**Computed lattice parameter c and density for crystals of space group I-42m that contain oxygen**

Using ABINIT 10.8.3 with PBEsol, the lattice parameter c and density were computed for 13 crystals of space group I-42m that contain oxygen. The table below summarises the results.

| crystal | c (Å) | density (g/cm³) |
|---|---|---|
| K3TaO8 | 7.7878 | 3.952 |
| KScTi2O6 | 7.7794 | 4.227 |
| SrMgTi2O6 | 7.7160 | 4.625 |
| SrCaTi2O6 | 7.7992 | 4.662 |
| Rb3TaO8 | 7.9679 | 4.735 |
| KLaTi2O6 | 7.8376 | 5.258 |
| Cs3TaO8 | 8.1967 | 5.286 |
| BaSrZr2O6 | 8.3726 | 5.913 |
| Ba6SiGeO10 | 11.4067 | 6.001 |
| KTi2BiO6 | 7.8746 | 6.282 |
| SrTi2PbO6 | 7.8282 | 6.797 |
| Zr2HfTiO8 | 10.3453 | 6.860 |
| BaSrHf2O6 | 8.3041 | 8.092 |

No crystal in the table exceeded BaSrHf2O6 in density (8.092 g/cm³), and none fell below K3TaO8 (3.952 g/cm³). The table showed a tendency for the lattice parameter c to be larger in crystals where the density was higher. One exception was SrTi2PbO6, whose density of 6.797 g/cm³ was higher than the 5.286 g/cm³ of Cs3TaO8, while its lattice parameter c, 7.8282 Å, was smaller than that of Cs3TaO8, 8.1967 Å. Each step down the group in the series K3TaO8 3.952 g/cm³, Rb3TaO8 4.735 g/cm³, Cs3TaO8 5.286 g/cm³ brought an increase in the density.